Here we report calculated maximum zone-centre phonon frequency without LO shift, minimum optical phonon frequency and mean nearest-neighbour distance for 11 crystals that contain nitrogen. All values come from SevenNet-l3i5 calculations run in SevenNet.

\begin{tabular}{lrrr}
\hline
crystal & max. phonon at Γ, no LO shift (cm⁻¹) & min. optical phonon at Γ (cm⁻¹) & mean nearest-neighbour distance (Å) \\
\hline
Zr2HfCN2 (I4mm) & 559.57 & 117 & 2.279 \\
SrTiN2 (P-6m2) & 608.53 & -580 & 2.270 \\
ZrHfTiN3 (I4mm) & 585.83 & 122 & 2.193 \\
Ta2VN3 (R32) & 472.10 & 133 & 2.190 \\
Hf3V2N5 (Immm) & 513.34 & 55 & 2.164 \\
ZrTi2TaN4 (C2/m) & 572.38 & 73 & 2.135 \\
HfTi3VN5 (R3m) & 603.76 & 96 & 2.128 \\
Hf4Cr3N7 (C2/m) & 536.48 & -83 & 2.124 \\
TaAlN2 (P-3m1) & 752.40 & 117 & 2.102 \\
Mn6NiIrN2 (Fm-3m) & 546.27 & -61 & 2.093 \\
GaAl3N4 (P-43m) & 713.47 & 238 & 1.912 \\
\hline
\end{tabular}

GaAl3N4 has the highest minimum optical phonon frequency in the table, at 238 cm⁻¹, and SrTiN2 has the lowest minimum optical phonon frequency, at -580 cm⁻¹. The maximum zone-centre phonon frequency without LO shift and the minimum optical phonon frequency do not appear to be related in any systematic way here. The phonon frequencies in the table follow the usual convention, with imaginary frequencies given a negative sign. A structure with such a frequency is not stable in this form.